# Table of mean nearest-neighbour distance and density for crystals of space group P4/mmm

The table below lists mean nearest-neighbour distance and density for 13 crystals of space group P4/mmm, calculated with PBEsol in VASP. The mean atomic mass is fixed by the formula and is not an output of the calculations.

```
crystal      mean nearest-neighbour distance (Å)  density (g/cm³)  mean atomic mass (u)
Ta3Mo                                     2.8050             15.6                 159.7
Ti2Ta2NbIr5                               2.7226             16.5                 151.2
CoW                                       2.6119             15.8                 121.4
PtGeTeSe                                  2.7397              9.5                 118.6
Cs2LiInI6                                 3.0967              4.7                 114.9
Nb5WMo4                                   2.7661             10.5                 103.2
NiCu5                                     2.4921              9.3                  62.7
NdV2PbO5                                  2.0798              8.3                  59.3
GaCo6PdN2                                 2.0014              9.0                  55.8
V13Ni3                                    2.5220              7.0                  52.4
CaZrCo2O6                                 1.9674              5.9                  34.5
Ca3GaN3                                   2.0981              3.5                  33.1
CrMoO6                                    1.8275              4.0                  30.5
```

Cs2LiInI6 has the largest mean nearest-neighbour distance here, at 3.0967 Å, and CrMoO6 the smallest, at 1.8275 Å. Crystals with a larger mean nearest-neighbour distance tend to have a higher mean atomic mass as well, though not in every case. Compare Cs2LiInI6 and Ti2Ta2NbIr5: mean nearest-neighbour distance 3.0967 Å and 2.7226 Å, mean atomic mass 114.9 u and 151.2 u. Here the crystal with the larger mean nearest-neighbour distance has the lower mean atomic mass, against the trend. The same kind of departure appears for Nb5WMo4 and CoW. Here Nb5WMo4 reaches a larger mean nearest-neighbour distance, 2.7661 Å as opposed to 2.6119 Å, and still its mean atomic mass is lower, at 103.2 u compared with 121.4 u for CoW. These results say nothing about whether every one of these crystals can actually be made, and some are known only from calculations.